**Calculated values: formation energy and band gap of crystals of two elements**

Below are 6 crystals of two elements with their formation energy and band gap. The values come from calculations with LDA, run in the unnamed code. The mean atomic mass is not a calculated result. It follows from the formula.

```
crystal,structure,mean atomic mass (u),formation energy (eV/atom),band gap (eV)
SiC,rock salt,20.0,0.38,0.0
V2O5,C2/m,26.0,-2.42,1.4
ZrCu,Pm-3m,77.4,-0.12,0.0
SrO,CsCl type,51.8,-2.73,2.6
ZrO2,cotunnite,41.1,-3.78,2.8
CaO,CsCl type,28.0,-2.90,2.6
```

In general, the larger the band gap, the lower the formation energy.

LDA usually gives band gaps smaller than the measured ones.